## Computed formation energy, Young's modulus and transverse speed of sound for a set of crystals of two elements

The table lists the formation energy, Young's modulus and transverse speed of sound of 11 crystals of two elements, which I calculated with PET-OMAD-S in UPET.

\begin{tabular}{lrrrr}
\hline
crystal & structure & formation energy (eV/atom) & Young's modulus (GPa) & transverse speed of sound (km/s) \\
\hline
W2C & Pbcn & -0.07 & 351 & 2.79 \\
WMo & P4/mmm & 0.00 & 282 & 2.66 \\
TaW2 & I4/mmm & -0.09 & 252 & 2.25 \\
V3Si & Pm-3n & -0.52 & 224 & 3.79 \\
VMo3 & Cmmm & -0.06 & 224 & 2.95 \\
TiN & zinc blende & -1.58 & 192 & 4.05 \\
Nb2Mo & I4/mmm & -0.10 & 146 & 2.40 \\
Hf2Hg & I4/mmm & -0.21 & 67 & 1.28 \\
TaNb & P4/mmm & 0.00 & 63 & 1.31 \\
PdSi & CsCl type & -0.35 & 51 & 1.48 \\
LuTl3 & Cu3Au type & -0.19 & 26 & 0.85 \\
\hline
\end{tabular}

Of all entries, TiN shows the highest transverse speed of sound, at 4.05 km/s, while the lowest transverse speed of sound belongs to LuTl3, at 0.85 km/s. As a tendency, I see a higher Young's modulus in the crystals whose transverse speed of sound is higher. Compared with WMo, TiN has a higher transverse speed of sound (4.05 km/s against 2.66 km/s) and still a Young's modulus that is lower (192 GPa against 282 GPa).